The 7 films with (100) faces considered here were each calculated with BLYP, using VASP 6.6.1, and their density of states near the Fermi level and work function are collected in the table. The geometries were taken from an earlier relaxation with r2SCAN.

```
crystal        crystal structure    film  DOS within 0.2 eV of the Fermi level (states/eV per atom)  work function (eV)
SrAuSi3(100)                I4mm   4.4 Å                                                      0.504                3.69
LaInO(100)                P4/nmm  10.1 Å                                                      0.269                2.01
VWN2(100)                   Imm2   7.0 Å                                                      0.539                4.28
WMoC(100)                 Pca2_1   6.0 Å                                                      0.708                4.04
W2MoSi6(100)                Fmmm   9.1 Å                                                      0.512                3.92
Al6CuRu2(100)               C2/m  16.7 Å                                                      0.316                3.58
KHg2(100)                   Imma  10.2 Å                                                      0.484                2.75
```

The density of states near the Fermi level ranges from 0.269 states/eV per atom for LaInO(100) to 0.708 states/eV per atom for WMoC(100). Crystals with a larger work function tend to have a higher density of states near the Fermi level as well, although the trend is not without exceptions. VWN2(100) and WMoC(100) go against this tendency. VWN2(100) has the larger work function of the two (4.28 eV against 4.04 eV). Yet its density of states near the Fermi level is lower: 0.539 states/eV per atom against 0.708 states/eV per atom. Taking separately the 3 crystals that contain tungsten, one finds a mean density of states near the Fermi level of 0.586 states/eV per atom for them and of 0.393 states/eV per atom for the rest.